### Results: band gap, density, volume per atom and formation energy of crystals of space group I-4m2

In the table, 13 crystals of space group I-4m2 are listed together with their band gap, density, volume per atom and formation energy, obtained from rSCAN calculations performed in VASP.

| crystal | band gap (eV) | density (g/cm³) | volume per atom (Å³) | formation energy (eV/atom) |
|---|---|---|---|---|
| PdPtSi | 0.0 | 11.850 | 15.395 | -0.6948 |
| SiPb | 0.0 | 8.077 | 24.187 | 0.6158 |
| Cd4HgSe5 | 0.6 | 5.976 | 29.041 | -0.6441 |
| InSi | 0.0 | 5.608 | 21.156 | 0.4621 |
| In3Sb2As | 0.0 | 5.565 | 32.969 | -0.2669 |
| AlIn2Sb2N | 0.0 | 5.545 | 25.663 | 0.0528 |
| BeCd2Te2S | 1.3 | 5.252 | 27.461 | -0.5571 |
| AlIn2Sb2As | 0.4 | 5.138 | 30.978 | -0.2847 |
| AlIn2Sb2P | 0.6 | 4.913 | 29.919 | -0.2612 |
| MgCd2Te2S | 1.6 | 4.762 | 31.174 | -0.7706 |
| Y2AsPO8 | 5.1 | 4.555 | 12.506 | -3.0173 |
| Si4GeSn | 0.4 | 3.694 | 22.753 | 0.1046 |
| Al5As2P3 | 1.8 | 2.936 | 21.363 | -0.7094 |

In general, the band gap is smaller where the formation energy is higher. This does not hold for AlIn2Sb2P compared with PdPtSi. With a higher formation energy, -0.2612 eV/atom versus -0.6948 eV/atom, AlIn2Sb2P nonetheless has a larger band gap, 0.6 eV versus 0.0 eV. A mean formation energy of -1.3293 eV/atom is obtained for the 3 crystals that contain phosphorus, compared with -0.1983 eV/atom for the others.